# Results for crystals of space group Im-3m: effective electron mass, density and volume per atom

Here we report calculated effective electron mass, density and volume per atom for 9 crystals of space group Im-3m. All values come from PBEsol calculations run in VASP 6.6.1.

| crystal | electron mass (mₑ) | density (g/cm³) | volume per atom (Å³) |
|---|---|---|---|
| K4BrCl3 | 0.4 | 2.60 | 27.32 |
| K4Br3Cl | 0.3 | 3.04 | 29.48 |
| K4I3Cl | 0.3 | 3.36 | 35.42 |
| CsRb3Pb4Br12 | 0.2 | 4.48 | 40.31 |
| Cs4Br3Cl | 0.3 | 4.50 | 37.25 |
| Cs3RbPb4Br12 | 0.2 | 4.67 | 40.43 |
| Cs4CdPb3Br12 | 0.3 | 4.79 | 38.54 |
| Cs4Cd3PbBr12 | 0.5 | 4.87 | 34.69 |
| La3YAl4O12 | 0.5 | 6.35 | 10.53 |

The effective electron mass and the volume per atom largely run against each other here: a larger effective electron mass usually comes with a smaller volume per atom. The trend does not hold for Cs4Cd3PbBr12 and K4BrCl3. Although the effective electron mass of Cs4Cd3PbBr12 is larger (0.5 mₑ versus 0.4 mₑ), its volume per atom (34.69 Å³) is larger than that of K4BrCl3 (27.32 Å³). Averaged over the 5 crystals that contain caesium, the volume per atom is 38.24 Å³. For the remaining crystals it is 25.69 Å³. The volume per atom is largest for Cs3RbPb4Br12 (40.43 Å³) and smallest for La3YAl4O12 (10.53 Å³).